**Calculated maximum atomic spin moment and density of states near the Fermi level of iron-doped crystals that contain oxygen**

The maximum atomic spin moment and density of states near the Fermi level shown here for 8 iron-doped crystals that contain oxygen were not measured but calculated, with PBEsol as implemented in the unnamed plane-wave code.

```
crystal,crystal structure,defect,max. spin moment of an atom (μB),DOS within 0.4 eV of the Fermi level (states/eV per atom)
Mg2VO4,spinel,"Fe-doped, cell of 28 atoms",3.7,0.35
Ba2IrO4,I4/mmm,"Fe-doped, cell of 35 atoms",3.6,0.43
Sr2CrO4,I4/mmm,"Fe-doped, cell of 35 atoms",2.7,0.42
Sr2VO4,I4/mmm,"Fe-doped, cell of 35 atoms",0.6,0.27
BaRuO3,P6_3/mmc,"Fe-doped, cell of 30 atoms",3.4,0.52
MgCo3O4,P2/m,"Fe-doped, cell of 32 atoms",3.3,0.68
MnNi3O4,P2/m,"Fe-doped, cell of 32 atoms",3.7,0.38
Al2Co3GeO8,Imm2,"Fe-doped, cell of 28 atoms",3.2,0.43
```

The density of states near the Fermi level did not follow the maximum atomic spin moment in any recognizable way among these crystals.